With GLLB-SC in GPAW 26.7.0, the effective hole mass and effective electron mass were calculated for 17 crystals of three elements. The table collects the results. For the crystal structures, a prior relaxation with PBE was used. Mean atomic masses are derived from the formulas and do not come from the calculations.

| crystal | structure | hole mass (mₑ) | electron mass (mₑ) | mean atomic mass (u) |
|---|---|---|---|---|
| Zn2As3I | C2/c | 0.5 | 0.26 | 80.4 |
| AlGa4As5 | Cm | 0.1 | 0.05 | 68.0 |
| Ga3InP4 | Cm | 0.3 | 0.15 | 56.0 |
| MgZnTe2 | P-4m2 | 0.3 | 0.16 | 86.2 |
| MgZn2O3 | P3m1 | 1.1 | 0.32 | 33.8 |
| ZnCO3 | R-3c | 2.1 | 0.72 | 25.1 |
| KBrO3 | R3m | 1.7 | 0.92 | 33.4 |
| SiGeO4 | Cmmm | 1.6 | 0.37 | 27.5 |
| Ge2SeS | Pmm2 | 0.1 | 0.13 | 64.1 |
| Ga3InN4 | Amm2 | 0.3 | 0.12 | 47.5 |
| LiCuO | I4/mmm | 3.0 | 0.76 | 28.8 |
| Si2Se3S | C2 | 1.2 | 0.58 | 54.2 |
| Ca3Ga2N4 | C2/c | 0.7 | 0.28 | 35.1 |
| AlIn2P3 | I-4m2 | 0.3 | 0.14 | 58.3 |
| PtSn3S8 | R-3m | 1.5 | 0.55 | 67.3 |
| KYS2 | R-3m | 0.7 | 0.63 | 48.0 |
| GaAlN2 | R3m | 0.5 | 0.24 | 31.2 |

The 5 crystals that contain oxygen have a mean effective hole mass of 1.9 mₑ. For the others, the mean is 0.5 mₑ. A larger effective electron mass usually goes with a larger effective hole mass in this table, with some exceptions. One exception is KYS2: its effective electron mass is larger than that of SiGeO4 (0.63 mₑ against 0.37 mₑ), yet its effective hole mass is smaller, at 0.7 mₑ against 1.6 mₑ.